# Worked example: Fermi velocities of crystals of two elements

For this exercise, 10 crystals of two elements were calculated with r2SCAN+rVV10 in VASP, and the table gives their Fermi velocities. A relaxation with PBE preceded these calculations and provided the crystal structures. Unlike the other columns, the mean atomic mass comes straight from the formula and not from the calculations.

| crystal | structure | mean atomic mass (u) | mean Fermi velocity (×10⁵ m/s) |
|---|---|---|---|
| VAl3 | I4/mmm | 33 | 2.2 |
| PtGe | R-3m | 134 | 3.1 |
| WGe2 | I4/mmm | 110 | 4.7 |
| NiAg3 | Cu3Au type | 96 | 4.8 |
| TaNb3 | Fm-3m | 115 | 5.5 |
| CaAg | Cmcm | 74 | 5.7 |
| NiSi | Pmmn | 43 | 5.9 |
| YAg3 | Fm-3m | 103 | 6.3 |
| TaSi | I-4m2 | 105 | 6.9 |
| GeC | rock salt | 42 | 7.2 |

Of the crystals in the table, GeC has the highest Fermi velocity, 7.2 ×10⁵ m/s, and VAl3 the lowest, 2.2 ×10⁵ m/s. If we sort the crystals by mean atomic mass, the Fermi velocity goes up and down without a clear pattern.